## Computed formation energy and minimum direct gap across crystals of space group F-43m that contain sulfur

This table brings together the formation energy and minimum direct gap of 6 crystals of space group F-43m that contain sulfur. The numbers come from calculations with PBE in Quantum ESPRESSO. The column with the mean atomic mass needs no calculation, since it follows from the chemical formula.

| crystal | mean atomic mass (u) | formation energy (eV/atom) | minimum direct gap (eV) |
|---|---|---|---|
| GaCo4AuS8 | 54 | -0.422 | 0.5 |
| WSBr | 99 | -0.625 | 0.9 |
| HgSO4 | 49 | -0.826 | 1.6 |
| ZnSO4 | 27 | -1.333 | 4.2 |
| BeSO4 | 18 | -1.757 | 6.1 |
| CaSO4 | 23 | -2.092 | 5.0 |

At the top of the range, the minimum direct gap of BeSO4 is largest, at 6.1 eV. At the bottom sits GaCo4AuS8, with 0.5 eV. There is a general tendency for a higher formation energy to come with a smaller minimum direct gap, with some exceptions. Compare BeSO4 with CaSO4: the formation energy is higher for BeSO4 (-1.757 eV/atom against -2.092 eV/atom), while the minimum direct gap is larger (6.1 eV against 5.0 eV).